## Table of densities of states near the Fermi level for crystals that contain titanium

We calculated densities of states near the Fermi level for 13 crystals that contain titanium. The method was SCAN. The program was VASP 6.6.1. The results are listed below. Before these calculations, all structures had been relaxed with r2SCAN. The mean atomic mass is not a result of the calculations. It follows from the formula.

| crystal | structure | DOS within 0.2 eV of the Fermi level (states/eV per atom) | mean atomic mass (u) |
|---|---|---|---|
| TiAlN2 | R-3m | 0.324 | 26 |
| TiSi2 | Fddd | 0.347 | 35 |
| ZrTi4N5 | I4/m | 0.413 | 35 |
| Ti2GeC | P6_3/mmc | 0.391 | 45 |
| TiNb4N5 | C2/m | 0.409 | 49 |
| Ba2TiNbO6 | P4/mmm | 0.230 | 51 |
| Zr2HfTiN4 | C2/m | 0.363 | 58 |
| TiNiGe2 | Pmn2_1 | 0.442 | 63 |
| TiTaWSi6 | P2 | 0.321 | 65 |
| ZrTiW2N4 | I-4m2 | 0.525 | 70 |
| Ti3W3Si4 | Amm2 | 0.594 | 81 |
| TiWGe | P-62m | 0.781 | 101 |
| TiTaRhRu | P4mm | 0.750 | 108 |

Where the mean atomic mass is higher, the density of states near the Fermi level is usually higher too. TiTaWSi6 and ZrTi4N5 run against this tendency. The mean atomic mass of TiTaWSi6 is higher, at 65 u against 35 u. Yet its density of states near the Fermi level is lower, at 0.321 states/eV per atom against 0.413 states/eV per atom.